**Calculated minimum direct gaps for crystals of space group I-4**

Below you find the minimum direct gaps for 8 crystals of space group I-4. The numbers are calculated values. We used LDA in ABINIT 10.8.3. The crystal structures were relaxed beforehand with a different method, PBEsol. The mean atomic mass is listed for comparison. It is worked out from the formula alone.

| crystal | minimum direct gap (eV) | mean atomic mass (u) |
|---|---|---|
| AlGa4As5 | 0.48 | 68.0 |
| ZnIn2Se4 | 0.80 | 87.3 |
| Si9Ge | 1.14 | 32.5 |
| ZnGa2Se4 | 1.32 | 74.4 |
| ZnAl2Se4 | 2.07 | 62.2 |
| Al2GaInN4 | 2.13 | 36.8 |
| LiZnPS4 | 2.92 | 33.1 |
| LiGeBO4 | 4.96 | 22.1 |

The minimum direct gap and the mean atomic mass mostly move in opposite directions here. Where the minimum direct gap is larger, the mean atomic mass is usually lower. Take ZnAl2Se4 and Si9Ge. The minimum direct gap of ZnAl2Se4 is larger, 2.07 eV against 1.14 eV. But its mean atomic mass is higher, 62.2 u against 32.5 u. The minimum direct gap spans a range from 0.48 eV for AlGa4As5 to 4.96 eV for LiGeBO4.